## Computed volume per atom and maximum zone-centre phonon frequency without LO shift of crystals of space group R3m

Here 16 crystals of space group R3m appear with their volume per atom and maximum zone-centre phonon frequency without LO shift, each computed with SevenNet-0+D3(BJ) using SevenNet 0.13.0.

```
crystal,volume per atom (Å³),"max. phonon at Γ, no LO shift (cm⁻¹)"
WTeSe,22.5,246.0
BiSbTe2S,29.8,214.2
GaSbAs2,27.4,239.8
Mg2PBr,25.7,424.0
In2SeS,28.2,269.5
ZnGeN2,11.7,761.7
Ga2TeSe,27.1,270.7
LaScSb2O6,17.9,709.3
InSbTeSe2,27.3,181.5
AlInCdO4,12.5,634.4
SbAsTeSe2,25.8,192.2
Al2GaIn4P7,23.1,420.3
In4TeSeS2,28.6,257.3
Ga2AsP,21.4,346.1
AlGa4As4P,22.3,346.7
MgZn6O7,12.1,596.9
```

- BiSbTe2S has the largest volume per atom in the table, 29.8 Å³, and ZnGeN2 the smallest, 11.7 Å³.
- In most pairs of crystals, the one with the larger volume per atom has the lower maximum zone-centre phonon frequency without LO shift.
- Compare In2SeS with SbAsTeSe2: In2SeS has the larger volume per atom (28.2 Å³ versus 25.8 Å³) but the higher maximum zone-centre phonon frequency without LO shift (269.5 cm⁻¹ versus 192.2 cm⁻¹).
- Mg2PBr and Ga2AsP form one more exception. Mg2PBr has the larger volume per atom, 25.7 Å³ against 21.4 Å³, but the maximum zone-centre phonon frequency without LO shift of Mg2PBr, at 424.0 cm⁻¹, is higher than the 346.1 cm⁻¹ we find for Ga2AsP.
- The 3 crystals that contain oxygen have a mean volume per atom of 14.2 Å³, the others one of 24.7 Å³.

These results say nothing about whether every crystal here can actually be made. Some are known only from calculations.